**Films with (11-20) faces and their calculated band gap, electron affinity and ionisation energy**

Calculated values of the band gap, electron affinity and ionisation energy for 8 films with (11-20) faces are summarized below. The calculations used LDA as implemented in PySCF 2.15.1. The geometries were taken from a preceding relaxation with PBEsol.

```
crystal,crystal structure,film,band gap (eV),electron affinity (eV),ionisation energy (eV)
Si2GeSn(11-20),R3m,"4.1 Å, H-capped",2.055,2.9,5.0
Al2InAsP2(11-20),P3m1,8.0 Å,1.263,4.5,5.7
HgSe(11-20),wurtzite,6.5 Å,1.063,4.6,5.6
In2CS(11-20),P3m1,3.8 Å,1.042,4.5,5.5
SnPbTeSe(11-20),R3m,4.4 Å,1.027,3.9,4.9
SiGe2Pb(11-20),R3m,4.2 Å,0.384,4.5,4.8
SnPbSeS(11-20),R3m,6.3 Å,0.288,4.3,4.6
AlBSbAs(11-20),P3m1,5.6 Å,0.166,4.1,4.3
```

Among these crystals, Al2InAsP2(11-20) has the highest ionisation energy, 5.7 eV, and AlBSbAs(11-20) the lowest, 4.3 eV. In general, the band gap is larger where the ionisation energy is higher, with some exceptions. HgSe(11-20) runs against this trend. Its ionisation energy is higher than that of Si2GeSn(11-20) (5.6 eV against 5.0 eV), yet its band gap is smaller (1.063 eV against 2.055 eV).